**Table of extinction coefficient at 193 nm, refractive index at 193 nm and formation energy for crystals that contain selenium**

The following table gives calculated values for 6 crystals that contain selenium: the extinction coefficient at 193 nm, refractive index at 193 nm and formation energy, obtained with WC in GPAW. The mean atomic mass is not a result of the calculations. It follows directly from the chemical formula.

| crystal | structure | extinction coefficient at 193 nm | mean atomic mass (u) | refractive index at 193 nm | formation energy (eV/atom) |
|---|---|---|---|---|---|
| Ag4TeSe5 | I4/m | 1.577 | 95.39 | 1.1 | -0.053 |
| Ag4TeSe2S3 | C2/m | 1.651 | 81.32 | 1.2 | -0.038 |
| Al2TeSeS | Cc | 2.119 | 58.52 | 1.9 | -0.783 |
| HgPbSe | P4/nmm | 1.446 | 162.25 | 0.7 | -0.330 |
| Ga2TeSeS | Cc | 2.026 | 75.62 | 1.8 | -0.520 |
| AlGaTeSeS | Cc | 2.077 | 67.07 | 1.8 | -0.642 |

A crystal that ranks first by mean atomic mass ranks last by extinction coefficient at 193 nm, and so on down the list, with no exception. With 2.119, the extinction coefficient at 193 nm of Al2TeSeS is the highest in the table. The extinction coefficient at 193 nm of HgPbSe, 1.446, is the lowest.